For 12 crystals of space group P4/mmm, PET-OMAD-S calculations in UPET yield the longitudinal speed of sound and mean nearest-neighbour distance shown in the table.

| crystal | longitudinal speed of sound (km/s) | mean nearest-neighbour distance (Å) |
|---|---|---|
| NbWSi4 | 6.87 | 2.62 |
| HfNbCN | 6.55 | 2.23 |
| Al2CoOs | 6.04 | 2.53 |
| RhRe | 5.74 | 2.66 |
| CuRh | 5.34 | 2.61 |
| TaMo3 | 5.34 | 2.73 |
| PdPt | 4.29 | 2.75 |
| SrCaTe2 | 3.86 | 3.23 |
| Ba3GeSe4 | 3.69 | 3.04 |
| GaPt6Bi | 3.69 | 2.76 |
| CdSnTeSe | 3.56 | 2.92 |
| LaY | 2.78 | 3.48 |

A higher longitudinal speed of sound usually goes with a smaller mean nearest-neighbour distance in this set. NbWSi4 and Al2CoOs go the other way. NbWSi4 has the higher longitudinal speed of sound, 6.87 km/s against 6.04 km/s, and still its mean nearest-neighbour distance is larger, 2.62 Å against 2.53 Å. SrCaTe2 also breaks the pattern. It has the higher longitudinal speed of sound (3.86 km/s against 3.56 km/s for CdSnTeSe), yet its mean nearest-neighbour distance is larger (3.23 Å against 2.92 Å). At 6.87 km/s, the longitudinal speed of sound of NbWSi4 is the highest in the set. LaY has the lowest, 2.78 km/s.